### Electron affinity and ionisation energy of films that contain magnesium

For 14 films that contain magnesium we calculated the electron affinity and ionisation energy with LAK, using VASP 6.6.1, and collected the results in the table below. The structures used here are not relaxed with the same method. They were relaxed earlier with PBEsol.

```
crystal             crystal structure                     film  electron affinity (eV)  ionisation energy (eV)
MgTe(10-10)                  wurtzite                    7.9 Å                     2.9                    6.13
MgGe3SnO8(100)                      –  10 Å, Sn at the surface                     2.3                    6.35
Mg3P2(11-20)                    P-3m1                   12.4 Å                     2.9                    4.55
MgSnN2(11-20)                    P3m1                    6.8 Å                     4.6                    5.43
MgTiBi2O6(11-20)                  R-3                   11.3 Å                     3.5                    5.90
MgZnGe3O8(100)                      –  10 Å, Zn at the surface                     3.2                    7.13
Mg2TeSe(11-20)                      –   9 Å, Se at the surface                     2.9                    6.43
MgV2O6(110)                      C2/m                    6.5 Å                     4.9                    7.89
Mg2ZnCdS4(11-20)                 R-3m                    3.7 Å                     3.5                    6.68
Mg3ZnSn2O6(100)                     –  13 Å, Sn at the surface                     3.1                    5.14
MgO(11-20)                   P6_3/mmc                    5.2 Å                     2.2                    5.70
Mg3ZnSnO5(100)                      –   9 Å, Sn at the surface                     4.3                    5.42
MgCdSeS(11-20)                    R3m                    8.3 Å                     3.6                    6.57
MgCd4Te2Se3(11-20)                R3m                    8.8 Å                     3.7                    5.84
```

The ionisation energy and the electron affinity do not follow each other in any clear way here. MgV2O6(110) has the highest ionisation energy in the table, at 7.89 eV. The lowest ionisation energy belongs to Mg3P2(11-20), at 4.55 eV.